The following table gives calculated values for 10 crystals of space group Pmmm that contain silicon. The volume per atom, density and density of states near the Fermi level were computed with r2SCAN, and all runs were performed with VASP 6.6.1.

\begin{tabular}{lrrr}
\hline
crystal & volume per atom (Å³) & density (g/cm³) & DOS within 0.2 eV of the Fermi level (states/eV per atom) \\
\hline
ZrHfSi2 & 17.9 & 7.55 & 0.40 \\
ZrNbSiGe & 17.5 & 6.77 & 0.54 \\
ZrHf2TaSi4 & 17.2 & 8.96 & 0.45 \\
Hf2TiTaSi4 & 16.2 & 8.94 & 0.49 \\
Ta3NbSi4 & 15.7 & 9.87 & 0.36 \\
ZrTi3Si4 & 15.3 & 4.70 & 0.50 \\
Ti2SiGe & 15.3 & 5.34 & 0.54 \\
ZrTi2PdSi4 & 15.2 & 5.55 & 0.57 \\
HfTi2VSi4 & 14.8 & 6.14 & 0.54 \\
Ti3MoSi4 & 14.4 & 5.07 & 0.55 \\
\hline
\end{tabular}

The largest volume per atom in the table belongs to ZrHfSi2 (17.9 Å³), the smallest to Ti3MoSi4 (14.4 Å³). Where the density of states near the Fermi level is higher, the volume per atom is usually smaller. This does not hold for ZrNbSiGe and Ta3NbSi4. The density of states near the Fermi level is 0.54 states/eV per atom for ZrNbSiGe and 0.36 states/eV per atom for Ta3NbSi4, while the volume per atom is 17.5 Å³ and 15.7 Å³, so the volume per atom of ZrNbSiGe is larger.